**Formation energy and mean nearest-neighbour distance for crystals that contain nitrogen**

The data set covers 15 crystals that contain nitrogen. Their formation energy and mean nearest-neighbour distance are computed values, from PBE calculations run in VASP. Mean atomic masses are included for reference and are derived from the formulae, not from the calculations.

```
crystal,structure,formation energy (eV/atom),mean nearest-neighbour distance (Å),mean atomic mass (u)
La4P3N,Pm-3m,-1.349,2.9513,82.8
Y2InN3,P-3m1,-1.061,2.4100,55.8
Hf8Al2C3N3,P3m1,-1.181,2.3549,97.5
Al6Sb2P3N,P3m1,-0.306,2.3348,42.7
NbBiN2Cl2,Cmmm,-0.360,2.2583,66.8
Ta2NbN3,R32,-1.162,2.2319,82.8
Zr2Nb4C3N3,P3m1,-0.981,2.2309,52.7
Hf3WCN3,P4mm,-1.134,2.1938,96.7
NbMo3N4,P-6m2,-0.567,2.1890,54.6
Nb4VN5,I4/mmm,-0.994,2.1466,49.3
La3Si2N3O4,Immm,-2.195,2.1016,48.2
InAlN2,Pmc2_1,-0.619,1.9728,42.5
YAl3N4,Cm,-1.247,1.9432,28.2
ZrZn4Si2GeN8,P1,-0.616,1.8672,37.1
AlGa2BN4,Pm,-0.673,1.7536,29.2
```

Across the set, mean nearest-neighbour distance ranges from 1.7536 Å for AlGa2BN4 to 2.9513 Å for La4P3N. Crystals with a higher mean atomic mass generally also have a larger mean nearest-neighbour distance, although the pattern is not without exceptions. The trend does not hold for Hf3WCN3 and Y2InN3. Although Hf3WCN3 has the higher mean atomic mass of the two (96.7 u versus 55.8 u), its mean nearest-neighbour distance of 2.1938 Å is smaller than that of Y2InN3 (2.4100 Å).